I calculated the shear modulus and elastic constant C12 of 9 crystals of three elements with EAM, using LAMMPS, and the values are collected in the table below.

\begin{tabular}{lrr}
\hline
crystal & shear modulus (GPa) & C12 (GPa) \\
\hline
TaFe8W3 (P3m1) & 98.35 & 176.83 \\
FeCo6Pt7 (P4/mmm) & 65.14 & 162.95 \\
FeNi4Pd (P-3m1) & 58.59 & 112.61 \\
Ni2PdPt (P4mm) & 57.60 & 131.92 \\
Al2Co5Pt (R-3m) & 53.55 & 146.99 \\
CoCu2Pt (P4mm) & 50.77 & 91.90 \\
Fe8Ni3Cu (P-3m1) & 38.69 & 100.11 \\
Ti7Al4Ag3 (P4mm) & 24.82 & 49.06 \\
AlCu2Pt (P-3m1) & 24.52 & 115.26 \\
\hline
\end{tabular}

As far as I can see, shear modulus and elastic constant C12 tend to rise together here. One case that goes against this is CoCu2Pt and AlCu2Pt: CoCu2Pt has the higher shear modulus of the two (50.77 GPa against 24.52 GPa), yet its elastic constant C12 of 91.90 GPa is lower than the 115.26 GPa of AlCu2Pt.